Summary of band gaps for crystals that contain oxygen

For 10 crystals that contain oxygen we calculated the band gaps with PBE in Quantum ESPRESSO. The values are set out in the following table. Relaxed structures from PBEsol served as the starting point for these calculations. The mean atomic mass is not a calculated result: it follows directly from the chemical formula. As a rule, PBE gives band gaps smaller than the measured ones.

| crystal | structure | mean atomic mass (u) | band gap (eV) |
|---|---|---|---|
| CuBiO2 | P4mm | 76 | 0.00 |
| TiBiO3 | R3m | 61 | 0.00 |
| SrCuPbO4 | I4mm | 60 | 0.00 |
| ZrHf2TiO8 | P1 | 52 | 2.96 |
| Cu2O | Pn-3m | 48 | 0.61 |
| Sr2GaSbO6 | P4/mbm | 46 | 0.92 |
| KCu3O2 | R-3m | 44 | 1.36 |
| SnCO4 | Cc | 32 | 2.30 |
| LiCuO | I4/mmm | 29 | 1.28 |
| ScNO4 | I-4 | 20 | 2.94 |

Broadly, band gap and mean atomic mass move in opposite directions: where the band gap is larger, the mean atomic mass is usually lower. ZrHf2TiO8 and LiCuO are an exception: the band gap of ZrHf2TiO8 is larger (2.96 eV against 1.28 eV), but its mean atomic mass of 52 u is higher than that of LiCuO (29 u).